# Crystals of space group I4_1md, with transverse speed of sound, elastic constant C13, longitudinal speed of sound and volume per atom

Given below are transverse speed of sound, elastic constant C13, longitudinal speed of sound and volume per atom of 6 crystals of space group I4_1md, as calculated with PBE using the unnamed code.

| crystal | transverse speed of sound (km/s) | C13 (GPa) | longitudinal speed of sound (km/s) | volume per atom (Å³) |
|---|---|---|---|---|
| NbN | 5.35 | 139.46 | 8.76 | 11.0 |
| TaN | 4.13 | 148.09 | 6.74 | 10.9 |
| HfVO4 | 3.70 | 135.99 | 6.85 | 11.4 |
| HfGeO4 | 3.56 | 138.01 | 6.50 | 11.4 |
| TaP | 3.36 | 127.42 | 5.80 | 15.9 |
| TaAs | 2.87 | 114.21 | 5.06 | 17.6 |

The volume per atom ranges from 10.9 Å³ for TaN to 17.6 Å³ for TaAs. Where the volume per atom is larger, the elastic constant C13 is usually lower. For the series TaN 10.9 Å³, TaP 15.9 Å³, TaAs 17.6 Å³, one element is replaced by the next heavier member of its group each time. The volume per atom rises at every step.